Calculated change in volume per atom and distance to the site's neighbours of 8 point defects in crystals that contain lead (PBEsol, the unnamed code).

```
crystal    crystal structure                      defect  change in volume (%)  mean distance to neighbours (Å)
MoPbO4                I4_1/a  Ta-doped, cell of 24 atoms                -2.902                           1.8704
PbO2                    Pbcn  Sb-doped, cell of 24 atoms                -0.556                           2.0286
BaSn2PbO6               Amm2                     8.33% F                 5.245                           2.2735
Ge7Pb                   P3m1  Al-doped, cell of 32 atoms                -0.037                           2.4695
PbS                rock salt                    12.5% Ir                -5.784                           2.4723
SiGe2Pb                P-4m2  Sb-doped, cell of 32 atoms                 2.595                           2.7068
Sn3PbTe4                Cmmm  Cl-doped, cell of 32 atoms                -0.376                           3.1592
LaAuPb                P6_3mc  Ce-doped, cell of 24 atoms                -0.510                           3.4689
```

Change in volume per atom and distance to the site's neighbours show no clear relation in this table.